**Computed densities of states near the Fermi level of selected crystals of space group R-3c**

The table lists the densities of states near the Fermi level of 8 crystals of space group R-3c, calculated with r2SCAN in VASP. The geometries were taken from earlier relaxations with PBE. The column of mean atomic mass is derived from the formula of each crystal rather than calculated.

| crystal | DOS within 0.2 eV of the Fermi level (states/eV per atom) | mean atomic mass (u) |
|---|---|---|
| FeCO3 | 0.851 | 23.17 |
| ScTiO3 | 0.250 | 28.16 |
| MnBO3 | 0.228 | 22.75 |
| ZnWO3 | 0.446 | 59.44 |
| Ag2Br3 | 1.103 | 91.09 |
| Ag2I3 | 1.126 | 119.29 |
| Mn2O3 | 0.347 | 31.57 |
| Fe2O3 | 0.825 | 31.94 |

For most crystals in the table, a higher density of states near the Fermi level corresponds to a higher mean atomic mass. This does not hold for FeCO3 and ZnWO3: FeCO3 has the higher density of states near the Fermi level of the two, 0.851 states/eV per atom compared with 0.446 states/eV per atom, while its mean atomic mass of 23.17 u is lower than the 59.44 u of ZnWO3.